The table lists the band gaps of 11 crystals that contain zinc, calculated with LDA in CP2K. The calculations used structures that had previously been relaxed with PBE. The mean atomic mass in the table is not a result of the calculations. It follows directly from the chemical formula.

```
crystal      structure  mean atomic mass (u)  band gap (eV)
ZnCd2           I4/mcm                 96.73            0.0
Zn4CdSe5         I-4m2                 76.88            0.7
ZnCd2Hg2Te5        R3m                132.94            0.0
La2Zn17           R-3m                 73.12            0.0
ScZn2         I4_1/amd                 58.57            0.0
Zn4GaInO7     P6_3/mmc                 42.93            0.8
ZnCdSe2            R3m                 83.93            0.4
MgZnO2          Pmn2_1                 30.42            1.6
MgZn3O4           Amm2                 35.56            1.1
ZnO              Pm-3n                 40.69            0.9
ZnTlAg6         P4/mmm                114.62            0.0
```

On the whole, the mean atomic mass and the band gap move in opposite directions, with a higher mean atomic mass mostly matching a smaller band gap. A departure from this pattern appears for ZnCdSe2 and ScZn2. The mean atomic mass is higher for ZnCdSe2 (83.93 u) than for ScZn2 (58.57 u), yet the band gap is larger for ZnCdSe2 (0.4 eV) than for ScZn2 (0.0 eV). The 4 crystals that contain oxygen have a mean band gap of 1.1 eV, compared with 0.2 eV for the others.